Table of minimum direct gaps for crystals of space group P3m1

For 11 crystals of space group P3m1, the table gives the minimum direct gaps calculated with PBE+SOC in VASP 6.6.1. Before these calculations, all structures were relaxed with PBEsol. Mean atomic masses in the table follow from the formulas and are not results of the calculations.

| crystal | minimum direct gap (eV) | mean atomic mass (u) |
|---|---|---|
| ScAl2Ga3N6 | 2.7 | 32.7 |
| YScAlN3 | 1.5 | 33.8 |
| InBN2 | 0.8 | 38.4 |
| YScGaN3 | 1.8 | 40.9 |
| YScInN3 | 2.0 | 48.5 |
| SiGe | 0.8 | 50.4 |
| AlInP2 | 1.6 | 50.9 |
| SiGe2 | 0.4 | 57.8 |
| ScAl2Ga3As6 | 0.8 | 63.1 |
| GaIn2P3 | 0.6 | 65.4 |
| ZnCdTe2 | 0.6 | 108.2 |

With 2.7 eV, ScAl2Ga3N6 has the largest minimum direct gap listed, while SiGe2 has the smallest at 0.4 eV. Where the minimum direct gap is larger, the mean atomic mass tends to be lower. One exception is YScInN3: its minimum direct gap is larger than that of YScAlN3 (2.0 eV against 1.5 eV), yet its mean atomic mass is higher (48.5 u against 33.8 u). Minimum direct gap averages 1.8 eV among the 5 crystals that contain scandium and 0.8 eV among the others.